Computed with PBE (SIESTA): formation energy and Fermi velocity for 9 crystals that contain bismuth. The mean atomic mass is not a computed result, it follows from the formula.

| crystal | formation energy (eV/atom) | mean atomic mass (u) | mean Fermi velocity (×10⁵ m/s) |
|---|---|---|---|
| CuBiO2 (P4mm) | −0.699 | 76.13 | 5.16 |
| LiMgBi (half-Heusler) | −0.271 | 80.08 | 6.46 |
| PdBi (NiAs type) | −0.246 | 157.70 | 8.52 |
| Cd2BiBr (P-6m2) | −0.181 | 128.43 | 5.58 |
| PtBi (NiAs type) | −0.179 | 202.03 | 8.69 |
| NiBi (NiAs type) | 0.082 | 133.84 | 5.80 |
| Cu2BiBr (P-6m2) | 0.123 | 103.99 | 5.66 |
| Ag2SnBi (P-6m2) | 0.175 | 135.86 | 10.36 |
| Cu2AgBi (F-43m) | 0.356 | 110.99 | 7.45 |

Crystals with a higher Fermi velocity mostly have a higher mean atomic mass too. LiMgBi breaks the pattern relative to Cd2BiBr, with a higher Fermi velocity (6.46 ×10⁵ m/s vs 5.58 ×10⁵ m/s) but a lower mean atomic mass (80.08 u vs 128.43 u). Cu2AgBi is likewise an exception. Compared with NiBi, it has the higher Fermi velocity (7.45 ×10⁵ m/s against 5.80 ×10⁵ m/s), while its mean atomic mass (110.99 u) is lower than that of NiBi (133.84 u).